# Calculated band gap and mean nearest-neighbour distance for crystals that contain oxygen

Here we collect 9 crystals that contain oxygen and list their band gap and mean nearest-neighbour distance. All values were calculated with rSCAN, using VASP.

| crystal | structure | band gap (eV) | mean nearest-neighbour distance (Å) |
|---|---|---|---|
| TiSi2GeO8 | P3m1 | 4.919 | 1.6578 |
| Si2GeSnO8 | P1 | 3.687 | 1.6867 |
| AlAsO4 | P3_221 | 4.904 | 1.6911 |
| MgTa2O6 | C2/m | 4.929 | 1.8822 |
| MnBiO4 | Cmcm | 0.000 | 1.9059 |
| AlO | I4/mmm | 2.978 | 1.9130 |
| SrTiO3 | P4/mbm | 2.241 | 2.1157 |
| Ba2GeSnO6 | P4/mmm | 0.688 | 2.1296 |
| HfTiPb2O6 | P4/mmm | 1.963 | 2.1374 |

The largest band gap in the table belongs to MgTa2O6, at 4.929 eV, and the smallest to MnBiO4, at 0.000 eV. As a rule, the crystals with a larger band gap have a smaller mean nearest-neighbour distance, though the rule is not strict. The tendency does not hold everywhere. Take MgTa2O6 and Si2GeSnO8: MgTa2O6 has the larger band gap, 4.929 eV against 3.687 eV, but its mean nearest-neighbour distance of 1.8822 Å is larger than the 1.6867 Å of Si2GeSnO8.